The table lists minimum direct gaps for 7 crystals with the fluorite structure, calculated with LDA in GPAW. Structures used in these calculations had been relaxed with r2SCAN. Unlike the other quantities, the mean atomic mass requires no calculation of the crystal. It is fixed by the formula.

| crystal | mean atomic mass (u) | minimum direct gap (eV) |
|---|---|---|
| CaF2 | 26 | 7.215 |
| MgF2 | 21 | 6.776 |
| ZrO2 | 41 | 3.662 |
| HfO2 | 70 | 3.639 |
| CdF2 | 50 | 3.222 |
| CeO2 | 57 | 1.958 |
| HgF2 | 80 | 0.636 |

The largest value of minimum direct gap is found for CaF2, the smallest for HgF2. The two values are 7.215 eV and 0.636 eV. In general, where the minimum direct gap is larger, the mean atomic mass is lower.

The tendency does not hold for CaF2 compared with MgF2. Although the minimum direct gap of CaF2 is larger (7.215 eV against 6.776 eV), its mean atomic mass, 26 u, is higher than the 21 u of MgF2. A close match in minimum direct gap between ZrO2 and HfO2 (3.662 eV, 3.639 eV) is accompanied by a clear difference in mean atomic mass (41 u, 70 u).